Listed here are 8 crystals of 5 elements with their density and volume per atom. The values come from calculations with MACE-MPA-0, run in MACE 0.3.16. Being fixed by the formula, the mean atomic mass is listed for reference and was not calculated.

```json
[
  {"crystal": "Ba2SrZr2SnO9", "structure": "P3m1", "mean atomic mass (u)": 54, "density (g/cm³)": 5.996, "volume per atom (Å³)": 14.9},
  {"crystal": "BaSr2Sn4PbO12", "structure": "P4/mmm", "mean atomic mass (u)": 59, "density (g/cm³)": 7.009, "volume per atom (Å³)": 14.1},
  {"crystal": "LaLuTaNbO8", "structure": "P2", "mean atomic mass (u)": 60, "density (g/cm³)": 7.508, "volume per atom (Å³)": 13.2},
  {"crystal": "SrHfTiPbO6", "structure": "I-4", "mean atomic mass (u)": 62, "density (g/cm³)": 7.738, "volume per atom (Å³)": 13.2},
  {"crystal": "AlGaIn2As2P2", "structure": "Pm", "mean atomic mass (u)": 67, "density (g/cm³)": 4.462, "volume per atom (Å³)": 25.0},
  {"crystal": "Si2Ge3SnPbC", "structure": "Pm", "mean atomic mass (u)": 76, "density (g/cm³)": 5.633, "volume per atom (Å³)": 22.6},
  {"crystal": "TaWMo2Si4Ge4", "structure": "Imm2", "mean atomic mass (u)": 80, "density (g/cm³)": 9.098, "volume per atom (Å³)": 14.6},
  {"crystal": "Y2Sc2AlInSb6", "structure": "P2/m", "mean atomic mass (u)": 95, "density (g/cm³)": 5.732, "volume per atom (Å³)": 27.5}
]
```

TaWMo2Si4Ge4 shows the highest density in the table (9.098 g/cm³), while AlGaIn2As2P2 shows the lowest (4.462 g/cm³). In most cases, a crystal whose volume per atom is larger has a lower density. Against the trend, TaWMo2Si4Ge4 combines a larger volume per atom than LaLuTaNbO8 (14.6 Å³ versus 13.2 Å³) with a higher density (9.098 g/cm³ versus 7.508 g/cm³). Although TaWMo2Si4Ge4 has the larger volume per atom, it is the denser of the two because its atoms are heavier on average: 80 u against 60 u for LaLuTaNbO8. Density is the mean atomic mass divided by the volume per atom, so the heavier atoms outweigh the extra room.